Crystals that contain cobalt compared by bulk modulus and mean nearest-neighbour distance

Here we compare 15 crystals that contain cobalt. For each one the table gives the bulk modulus and mean nearest-neighbour distance. The values come from MACE-MPA-0 calculations in MACE.

```
crystal	bulk modulus (GPa)	mean nearest-neighbour distance (Å)
Fe6CoNiB8 (Pm)	249.98	1.9553
Cd2Co3Ni3C2 (P4mm)	169.16	2.0724
YZrCo6B4 (P6/mmm)	222.85	2.1887
CoNi2Pt3Si3 (P3m1)	165.11	2.3255
VCoSi2 (P2_1)	189.74	2.3386
CoNi2RuSi8 (R-3m)	168.13	2.3495
Co3Ru2Si10 (R-3m)	173.16	2.3500
Al3Co2 (P-3m1)	135.88	2.4341
CoNiSiGe (Pmmm)	176.02	2.4419
Co2Ni2Cu (R-3m)	198.78	2.4669
Zr4CoNi3Si4 (Pm)	158.15	2.4872
Co10AgPd3 (Pm)	175.33	2.4899
Ta2NbCo12Mo (Imm2)	232.93	2.4930
CoWGe (P3_112)	238.58	2.5447
Li2Mg4CoAu (R-3m)	48.09	2.7439
```

Fe6CoNiB8 shows the smallest mean nearest-neighbour distance, 1.9553 Å. Li2Mg4CoAu shows the largest, 2.7439 Å. We find no clear link between the mean nearest-neighbour distance and the bulk modulus in these crystals.